**Computed maximum atomic spin moment, maximum gap near the Fermi level and change in volume per atom in point defects in crystals that contain oxygen**

The table lists 9 point defects in crystals that contain oxygen with their maximum atomic spin moment, maximum gap near the Fermi level and change in volume per atom, all calculated with HSE06 in the unnamed plane-wave code.

| crystal | crystal structure | defect | max. spin moment of an atom (μB) | max. gap near the Fermi level (eV) | change in volume (%) |
|---|---|---|---|---|---|
| GeO2 | Pbcn | Cu-doped, cell of 24 atoms | 0.579 | 2.2 | 0.45 |
| SrSc2O4 | Cmcm | K-doped, cell of 42 atoms | 0.471 | 3.1 | 0.67 |
| SiO2 | I-42d | Fe-doped, cell of 24 atoms | 3.208 | 2.2 | 0.68 |
| In2O3 | R-3c | 25% Li | 0.641 | 1.5 | 0.69 |
| LaAsO4 | I4_1/a | Ge-doped, cell of 24 atoms | 0.240 | 5.4 | 0.81 |
| BaSc2Se4O12 | P-1 | Bi-doped, cell of 38 atoms | 0.363 | 4.4 | 1.22 |
| Ni2SiO4 | spinel | As-doped, cell of 56 atoms | 1.744 | 2.0 | 1.57 |
| Nb2O5 | C2/c | Zr-doped, cell of 28 atoms | 0.772 | 2.3 | 2.75 |
| Al2O3 | C2/m | As-doped, cell of 60 atoms | 0.343 | 2.6 | 2.85 |

The maximum atomic spin moment is largest for Fe-doped SiO2 (3.208 μB) and smallest for Ge-doped LaAsO4 (0.240 μB). Crystals with a larger maximum gap near the Fermi level mostly have a smaller maximum atomic spin moment, though not in every case. Fe-doped SiO2 and In2O3 with 25% Li go the other way. Although the maximum gap near the Fermi level of Fe-doped SiO2 is larger (2.2 eV versus 1.5 eV), its maximum atomic spin moment of 3.208 μB is larger than the 0.641 μB found for In2O3 with 25% Li.